We run VASP with rSCAN on 10 crystals that contain nickel and report their calculated maximum atomic spin moments in the table. Before these calculations, we relax the crystal structures with PBE. The mean atomic mass does not come from the calculations but follows from the formula.

<table>
<tr><th>crystal</th><th>structure</th><th>max. spin moment of an atom (μB)</th><th>mean atomic mass (u)</th></tr>
<tr><td>Na2CoNiO4</td><td>P-3m1</td><td>2.585</td><td>28.5</td></tr>
<tr><td>CoNi4Cu</td><td>Cm</td><td>2.001</td><td>59.5</td></tr>
<tr><td>Co2Ni3Cu</td><td>Cm</td><td>1.968</td><td>59.6</td></tr>
<tr><td>FeNiGe2</td><td>Pmc2_1</td><td>1.971</td><td>64.9</td></tr>
<tr><td>MnFeCo2Ni4</td><td>Pmm2</td><td>3.605</td><td>57.9</td></tr>
<tr><td>CoNi2Pd</td><td>P-6m2</td><td>2.038</td><td>70.7</td></tr>
<tr><td>Ni4PdPt</td><td>R-3m</td><td>0.861</td><td>89.4</td></tr>
<tr><td>Fe2CoNiPt3Rh</td><td>Pmm2</td><td>3.357</td><td>114.7</td></tr>
<tr><td>CoNiCl2F2</td><td>Cmmm</td><td>2.693</td><td>37.8</td></tr>
<tr><td>La2AlNiO6</td><td>R-3</td><td>0.998</td><td>45.9</td></tr>
</table>

At 3.605 μB, the maximum atomic spin moment of MnFeCo2Ni4 exceeds that of every other crystal here, and at 0.861 μB, the maximum atomic spin moment of Ni4PdPt falls below all the rest. Sorting by the mean atomic mass leaves the maximum atomic spin moment without any clear pattern. Splitting the table, we find a mean maximum atomic spin moment of 2.607 μB for the 7 crystals that contain cobalt and of 1.277 μB for all others.